Using SIESTA with WC, we computed the density, formation energy and lattice parameter a for a set of 19 crystals of space group I4/mcm, listed in the table that follows. One column, the mean atomic mass, is simply worked out from the formula rather than calculated.

\begin{tabular}{lrrrr}
\hline
crystal & density (g/cm³) & formation energy (eV/atom) & mean atomic mass (u) & a (Å) \\
\hline
SrHfO3 & 7.706 & -3.577 & 63 & 5.7219 \\
LaLuO3 & 8.346 & -3.498 & 72 & 5.8494 \\
LuYO3 & 7.595 & -3.341 & 62 & 5.7613 \\
LuScO3 & 6.827 & -3.012 & 54 & 5.6986 \\
CsInS2 & 4.409 & -1.051 & 78 & 8.2376 \\
RbInS2 & 4.085 & -1.022 & 66 & 7.9558 \\
KInS2 & 3.629 & -1.015 & 55 & 7.7118 \\
AlPt3 & 17.274 & -0.737 & 153 & 5.4748 \\
AlPd3 & 9.934 & -0.660 & 87 & 5.3666 \\
InTlS2 & 6.341 & -0.563 & 96 & 7.7572 \\
InSe & 6.019 & -0.463 & 97 & 7.9409 \\
Cd2Pd & 9.665 & -0.280 & 110 & 6.3783 \\
InAgS2 & 5.891 & -0.267 & 72 & 7.0692 \\
PdGe2 & 8.263 & -0.211 & 84 & 6.0755 \\
PdPb2 & 12.258 & -0.207 & 174 & 6.9383 \\
Al2Cu & 4.453 & -0.189 & 39 & 6.0148 \\
PdSi2 & 6.029 & -0.179 & 54 & 5.7844 \\
CoGe2 & 8.185 & -0.170 & 68 & 5.7254 \\
InP & 5.855 & 0.207 & 73 & 6.9391 \\
\hline
\end{tabular}

We see no clear connection between the formation energy and the mean atomic mass across these crystals. Close in formation energy (-0.211 eV/atom and -0.207 eV/atom), PdGe2 and PdPb2 still end up well apart in mean atomic mass (84 u and 174 u). The 4 crystals that contain oxygen have a mean formation energy of -3.357 eV/atom, compared with -0.454 eV/atom for the rest.